# Crystals of space group P4/nmm: band gaps

This brief covers 6 crystals of space group P4/nmm. The band gaps in the table come from my HSE06@PBE calculations in GPAW. The geometries come from an earlier relaxation with PBEsol. The column for mean atomic mass is derived from each formula, not computed.

| crystal | band gap (eV) | mean atomic mass (u) |
|---|---|---|
| NbPO5 | 5.36 | 29 |
| PbClF | 4.43 | 87 |
| NaLiSe | 3.43 | 36 |
| WO3 | 2.21 | 58 |
| RbNaO | 2.18 | 41 |
| NaZnP | 1.72 | 40 |

For band gap, the range runs from 1.72 eV for NaZnP up to 5.36 eV for NbPO5. Sorting by band gap does not bring the mean atomic mass into any recognisable order.